Surface energy, work function and mean nearest-neighbour distance computed for films with (10-10) faces

The table below lists the surface energy, work function and mean nearest-neighbour distance of 14 films with (10-10) faces, all calculated with PBE in VASP 6.6.1.

```
crystal,crystal structure,film,surface energy (J/m²),work function (eV),mean nearest-neighbour distance (Å)
Pd(10-10),hcp,14.4 Å,1.332,5.204,2.73
AgPt(10-10),R-3m,4.1 Å,1.355,5.133,2.72
Re2C(10-10),P6_3/mmc,7.4 Å,3.523,5.021,2.11
CoPt(10-10),R-3m,5.5 Å,1.889,5.017,2.51
Ru(10-10),hcp,4.7 Å,2.811,4.904,2.60
Co2Pd(10-10),CdI2 type,9.1 Å,1.855,4.652,2.44
Mo2N(10-10),P6_3/mmc,5.0 Å,2.521,4.638,2.09
Cu(10-10),P6_3/mmc,8.9 Å,1.355,4.614,2.53
CuAuSn2(10-10),P-3m1,3.7 Å,0.510,4.318,2.66
ZrTi2N3(10-10),P-3m1,10.7 Å,2.469,3.980,2.06
Hf2TiN3(10-10),P-3m1,10.9 Å,2.558,3.974,2.11
MgAl(10-10),R-3m,5.3 Å,0.712,3.916,2.83
Sc(10-10),hcp,14.4 Å,1.198,3.528,3.17
Mg5In(10-10),P-62m,19.2 Å,0.719,3.467,3.14
```

Of all the crystals listed, Re2C(10-10) has the highest surface energy (3.523 J/m²) and CuAuSn2(10-10) the lowest (0.510 J/m²). As a rule, though not in every case, the crystals with a larger mean nearest-neighbour distance are those with a lower surface energy. Ru(10-10) and Co2Pd(10-10) go against this tendency: with a mean nearest-neighbour distance of 2.60 Å, Ru(10-10) exceeds Co2Pd(10-10) (2.44 Å) in this respect, yet its surface energy, 2.811 J/m², is higher than that of Co2Pd(10-10), 1.855 J/m².